Here are 14 crystals of space group Pmm2 that contain oxygen with their band gaps, calculated with PBE0@PBE using GPAW. All structures had been relaxed beforehand with PBE. The average atomic mass column needs no calculation beyond the formula itself.

```
crystal     band gap (eV)  mean atomic mass (u)
Zr3HfO8              6.88                 48.35
BaSrHf2O6            6.10                 67.79
BaSrZr2O6            5.79                 50.34
KZr2BiO6             5.49                 52.65
Hf3SnO8              4.94                 65.18
KLiTa2O6             4.66                 50.39
BaSrZrSnO6           4.63                 53.09
Ta2O5                4.47                 63.13
W3MoO12              2.61                 52.47
NaAgGeO3             2.55                 41.91
WMoO6                2.44                 46.97
YTlSeO               1.93                 97.06
AuSn2PO6             1.83                 56.14
YInSeO               1.31                 74.67
```

Between the band gap and the mean atomic mass there is no clear connection in these results. On average, the band gap is 5.97 eV for the 3 crystals that contain hafnium and 3.43 eV for the others. Zr3HfO8 has the largest band gap in the table, at 6.88 eV, and YInSeO the smallest, at 1.31 eV. Whether all of these crystals can be made is not something these calculations tell us. Some are known only on paper.